This table gives calculated values of the densities of states near the Fermi level for 15 crystals of three elements, obtained with WC in PySCF. The structures used here come from an earlier relaxation with r2SCAN. The mean atomic mass is not a calculated result. It follows directly from the chemical formula.

```
crystal,structure,mean atomic mass (u),DOS within 0.2 eV of the Fermi level (states/eV per atom)
CuIrMo2,P4mm,111.92,1.20
CuRhMo2,P4mm,89.59,1.19
CuRuMo2,P4mm,89.13,1.00
CuPtMo2,P4mm,112.63,0.75
La2Ag3Pt3,Amm2,148.33,0.49
Cd3Te2Se,P-3m1,111.90,0.42
TiWSi2,Pmm2,71.97,0.41
Nb2AsC,P6_3/mmc,68.19,0.35
ZnPbSe2,P4mm,107.63,0.24
CsGaCl3,cubic perovskite,61.80,0.18
ZnPbS2,P4mm,84.17,0.15
Ga3AsN2,P3m1,52.02,0.12
Ga2PN,P3m1,46.11,0.08
AlBSb2,R3m,70.33,0.05
GaInN2,P-6m2,53.14,0.04
```

Of the crystals listed, CuIrMo2 has the highest density of states near the Fermi level, 1.20 states/eV per atom, and GaInN2 has the lowest, 0.04 states/eV per atom. Sorted by mean atomic mass, the crystals fall roughly into the same order by density of states near the Fermi level. A higher mean atomic mass usually comes with a higher density of states near the Fermi level. The tendency does not hold for La2Ag3Pt3 and CuRhMo2. The mean atomic mass of La2Ag3Pt3, 148.33 u, is higher than that of CuRhMo2, 89.59 u, but its density of states near the Fermi level, 0.49 states/eV per atom, is lower than the 1.19 states/eV per atom of CuRhMo2. A further case is given by Cd3Te2Se, whose mean atomic mass is 111.90 u and thus higher than that of CuRuMo2 (89.13 u). Its density of states near the Fermi level, however, is lower: 0.42 states/eV per atom for Cd3Te2Se against 1.00 states/eV per atom for CuRuMo2. Of the crystals in the table, 4 contain molybdenum. Their mean density of states near the Fermi level is 1.03 states/eV per atom, against 0.23 states/eV per atom for the remaining crystals. With mean atomic masses of 111.92 u and 111.90 u, CuIrMo2 and Cd3Te2Se are almost equal in mean atomic mass. Their densities of states near the Fermi level, 1.20 states/eV per atom and 0.42 states/eV per atom, are not.